### Computed surface energy, ionisation energy and band gap for films with (001) faces that contain hydrogen

So we have 11 films with (001) faces that contain hydrogen. For each, the table shows the surface energy, ionisation energy and band gap, calculated with PBEsol. The code was GPAW 26.7.0.

```json
[
  {"crystal": "NaBH4(001)", "crystal structure": "P4_2/nmc", "film": "8.7 Å", "surface energy (J/m²)": 0.151, "ionisation energy (eV)": 6.703, "band gap (eV)": 5.80},
  {"crystal": "AlHO2(001)", "crystal structure": "Pa-3", "film": "9.5 Å", "surface energy (J/m²)": 0.928, "ionisation energy (eV)": 7.002, "band gap (eV)": 4.27},
  {"crystal": "K2MgH2F2(001)", "crystal structure": "I4/mmm", "film": "13.3 Å", "surface energy (J/m²)": 0.142, "ionisation energy (eV)": 4.278, "band gap (eV)": 3.58},
  {"crystal": "NaH(001)", "crystal structure": "rock salt", "film": "16.8 Å", "surface energy (J/m²)": 0.231, "ionisation energy (eV)": 4.144, "band gap (eV)": 3.26},
  {"crystal": "NaHS(001)", "crystal structure": "P2_1/m", "film": "11.6 Å", "surface energy (J/m²)": 0.197, "ionisation energy (eV)": 5.161, "band gap (eV)": 3.14},
  {"crystal": "Rb2CaH4(001)", "crystal structure": "I4/mmm", "film": "14.6 Å", "surface energy (J/m²)": 0.142, "ionisation energy (eV)": 4.029, "band gap (eV)": 3.02},
  {"crystal": "SrH2(001)", "crystal structure": "Pnma", "film": "18.0 Å", "surface energy (J/m²)": 0.625, "ionisation energy (eV)": 4.195, "band gap (eV)": 2.84},
  {"crystal": "RbH(001)", "crystal structure": "rock salt", "film": "11.9 Å", "surface energy (J/m²)": 0.126, "ionisation energy (eV)": 3.450, "band gap (eV)": 2.77},
  {"crystal": "BaH2(001)", "crystal structure": "Pnma", "film": "3.9 Å", "surface energy (J/m²)": 0.502, "ionisation energy (eV)": 3.716, "band gap (eV)": 2.41},
  {"crystal": "AlH3(001)", "crystal structure": "Pnnm", "film": "8.6 Å", "surface energy (J/m²)": 0.909, "ionisation energy (eV)": 5.667, "band gap (eV)": 2.09},
  {"crystal": "Li4PH(001)", "crystal structure": "I4_1/a", "film": "15.1 Å", "surface energy (J/m²)": 0.732, "ionisation energy (eV)": 3.398, "band gap (eV)": 1.23}
]
```

Put the band gap next to the ionisation energy. Mostly, when one goes up, so does the other. Here's an exception. The band gap of NaH(001), 3.26 eV, is larger than the 2.09 eV of AlH3(001). Even so, the ionisation energy of NaH(001) is lower: 4.144 eV, where AlH3(001) has 5.667 eV. Split the table. The 3 crystals that contain sodium have a mean band gap of 4.07 eV. The others have 2.78 eV. Which crystal has the largest band gap? That's NaBH4(001), at 5.80 eV. The smallest belongs to Li4PH(001), at 1.23 eV.